### Values of net spin moments per atom for a set of crystals that contain palladium

For 10 crystals that contain palladium, the net spin moments per atom were calculated with vdW-DF-cx using SIESTA, and the results are collected in the following table. The structures used here were not relaxed with the same method. They had been relaxed with PBEsol first. A note on the mass column. No calculation is needed for it. It comes from the chemical formula alone.

| crystal | structure | net moment per atom (μB) | mean atomic mass (u) |
|---|---|---|---|
| FeCoNiPd | Pmm2 | 1.340 | 70 |
| Co5Pd3 | C2/m | 1.209 | 77 |
| FeNiPdPt | P4/mmm | 1.126 | 104 |
| FeCo2Ni3Pd2 | Pm | 1.098 | 70 |
| FeCo2Ni2Pd3 | Pm | 1.079 | 76 |
| VFeNi3Pd3 | P-4m2 | 0.657 | 75 |
| Ni5Pd | P2/m | 0.593 | 67 |
| V2FeCoNi6Pd6 | I-42m | 0.524 | 75 |
| NiPd3 | C2/c | 0.402 | 94 |
| CrFePdPt | Pmm2 | 0.000 | 102 |

Now compare net spin moment per atom and mean atomic mass. In this table there is no clear relation between them. Start with the extremes. FeCoNiPd has the largest net spin moment per atom in the table, at 1.340 μB. CrFePdPt has the smallest, at 0.000 μB. Look at the 5 crystals that contain cobalt. On average their net spin moment per atom is 1.050 μB. For all the others it is 0.556 μB.